Point defects in crystals that contain arsenic and their defect formation energy and gap between filled and empty levels

The table lists 7 point defects in crystals that contain arsenic. For each crystal it gives the defect formation energy and gap between filled and empty levels. All values were calculated with r2SCAN in VASP 6.6.1.

| crystal | crystal structure | defect | defect formation energy (eV) | gap between filled and empty levels (eV) |
|---|---|---|---|---|
| In3SbAsP | Imm2 | P vacancy, cell of 29 atoms | 2.74 | 0.0 |
| Al4SbAsP2 | R3m | P-on-Al antisite (next to 1 As and 3 Sb), cell of 32 atoms | 1.90 | 0.1 |
| Tl3AsSe3 | R3m | As-on-Se antisite, cell of 28 atoms | 1.68 | 0.1 |
| LiAsSe2 | C2/m | Se-on-As antisite, cell of 32 atoms | 0.93 | 0.0 |
| Al5As3P2 | R3m | As-on-P antisite (site 1 of 2), cell of 40 atoms | 0.21 | 1.7 |
| Zn2SiGeAs4 | I-4 | Si-on-Ge antisite, cell of 40 atoms | -0.18 | 1.1 |
| Ga6Sb2AsP3 | C2 | As-on-Sb antisite, cell of 48 atoms | -0.69 | 0.8 |

The gap between filled and empty levels mostly falls as the defect formation energy grows. A few crystals may break this pattern. Compare the P-on-Al antisite in Al4SbAsP2 with the Se-on-As antisite in LiAsSe2. The defect formation energy is higher for the P-on-Al antisite in Al4SbAsP2, at 1.90 eV against 0.93 eV. The gap between filled and empty levels of the P-on-Al antisite in Al4SbAsP2, 0.1 eV, is nevertheless larger than that of the Se-on-As antisite in LiAsSe2, 0.0 eV. The As-on-P antisite in Al5As3P2 and the As-on-Sb antisite in Ga6Sb2AsP3 are also an exception. The As-on-P antisite in Al5As3P2 has the higher defect formation energy, with 0.21 eV against -0.69 eV. Yet its gap between filled and empty levels is larger, with 1.7 eV against 0.8 eV.